Minimum optical phonon frequency, static permittivity and birefringence for crystals of space group P-3m1

This table holds minimum optical phonon frequency, static permittivity and birefringence of 10 crystals of space group P-3m1. None of it is measured. I calculated everything with PBEsol in Quantum ESPRESSO 7.5.

```
crystal    min. optical phonon at Γ (cm⁻¹)  static relative permittivity  birefringence, extraordinary less ordinary index
Y2O3                                   140                            20                                            -0.043
ScAl3O6                                140                            15                                            -0.073
ZnBe2N2                                121                            28                                             0.245
SrCa2Se3                                86                            12                                             0.004
Li6NCl3                                 86                            10                                            -0.024
Na3BrCl2                                73                             6                                            -0.006
KAgBr2                                  64                             8                                            -0.101
Cs2TiF6                                 51                             9                                            -0.033
Rb3BrCl2                                50                             5                                            -0.001
Cs3As2Cl9                               41                            12                                            -0.035
```

Where the static permittivity is higher, the minimum optical phonon frequency is mostly higher as well. Cs3As2Cl9 and Na3BrCl2 go against this. Cs3As2Cl9 has the higher static permittivity (12 against 6), yet its minimum optical phonon frequency is lower: 41 cm⁻¹ against 73 cm⁻¹. The 4 crystals that contain chlorine have a mean minimum optical phonon frequency of 62 cm⁻¹. The others average 100 cm⁻¹.